## Values of gap between filled and empty levels and maximum atomic spin moment obtained for iron-doped crystals

Using VASP 6.6.1 with PBE, the gap between filled and empty levels and maximum atomic spin moment were computed for 16 iron-doped crystals. The table below summarises the results.

| crystal | crystal structure | defect | gap between filled and empty levels (eV) | max. spin moment of an atom (μB) |
|---|---|---|---|---|
| MgZnO2 | P-4m2 | Fe-doped, cell of 32 atoms | 0.00 | 3.52 |
| Mg2SiGeO6 | R3 | Fe-doped, cell of 40 atoms | 0.33 | 1.75 |
| Ga2NiO4 | R3m | Fe-doped, cell of 28 atoms | 0.00 | 3.59 |
| MgZnSe2 | P-4m2 | Fe-doped, cell of 32 atoms | 0.21 | 3.28 |
| MgSbF5 | P2_1/c | Fe-doped, cell of 28 atoms | 0.46 | 3.65 |
| Li2MgMn3O8 | R-3m | Fe-doped, cell of 28 atoms | 0.00 | 2.79 |
| MgO | rock salt | Fe-doped, cell of 54 atoms | 0.00 | 3.52 |
| Ni3TeO6 | R3 | Fe-doped, cell of 40 atoms | 0.00 | 3.68 |
| Ti2CoNiO6 | R3 | Fe-doped, cell of 40 atoms | 0.00 | 3.73 |
| GaF3 | R-3c | Fe-doped, cell of 32 atoms | 1.83 | 4.18 |
| Al2GaN3 | R3 | Fe-doped, cell of 48 atoms | 1.24 | 3.74 |
| Si3N4 | P31c | Fe-doped, cell of 28 atoms | 0.17 | 3.08 |
| Li2ZnSnSe4 | I-4 | Fe-doped, cell of 32 atoms | 0.34 | 3.25 |
| GaInN2 | P3m1 | Fe-doped, cell of 36 atoms | 0.00 | 3.72 |
| Ga2InN3 | P6_3mc | Fe-doped, cell of 36 atoms | 0.31 | 3.75 |
| CaLa2RuO6 | R-3 | Fe-doped, cell of 40 atoms | 0.11 | 1.61 |

Across these crystals, the maximum atomic spin moment varied without any evident pattern with respect to the gap between filled and empty levels. Of the crystals in the table, Fe-doped GaF3 had the largest maximum atomic spin moment, at 4.18 μB, and Fe-doped CaLa2RuO6 the smallest, at 1.61 μB. Splitting the table gave a mean maximum atomic spin moment of 3.80 μB for the 5 crystals that contain gallium and of 3.08 μB for the others.